For this exercise we took 20 crystals of three elements and calculated their maximum atomic spin moments with r2SCAN, using Quantum ESPRESSO 7.5. The results are in the table. We did not relax the structures in this step. They had already been relaxed with PBEsol. The mean atomic mass depended only on the formula, so it was not part of the calculated results.

| crystal | max. spin moment of an atom (μB) | mean atomic mass (u) |
|---|---|---|
| Li4VH4 (I4/m) | 1.8 | 9.19 |
| LiVF3 (R3c) | 2.3 | 22.98 |
| NaMnO2 (P-1) | 3.3 | 27.48 |
| Ca3Mn2O7 (Cmcm) | 2.6 | 28.51 |
| ScFeO3 (P4mm) | 3.7 | 29.76 |
| FeNiB2 (P2_1/c) | 1.7 | 34.04 |
| NaCrS2 (P-3m1) | 2.9 | 34.78 |
| Y2Mn2O7 (Fd-3m) | 2.7 | 36.33 |
| CaTi2S4 (Imma) | 0.9 | 37.72 |
| CoNiSi2 (Pmm2) | 0.6 | 43.45 |
| YFe2B2 (I4/mmm) | 1.2 | 44.44 |
| Mn3NiN (P4/mmm) | 3.3 | 47.50 |
| BaFeO3 (P6_3/mmc) | 1.7 | 48.23 |
| AlNi6Cu (P4/mmm) | 0.6 | 55.34 |
| CsCrCl3 (P6_3/mmc) | 3.5 | 58.25 |
| FeNi4Pd (P-3m1) | 3.1 | 66.17 |
| FeNi2Pd (P4/mmm) | 3.5 | 69.91 |
| Fe6CoPt (P4/mmm) | 3.1 | 73.64 |
| CoNiPd4 (P4/nmm) | 2.3 | 90.55 |
| CoNiPt2 (I4/mmm) | 2.3 | 126.95 |

We also compared the maximum atomic spin moment with the mean atomic mass, but in this table the two showed no clear relation.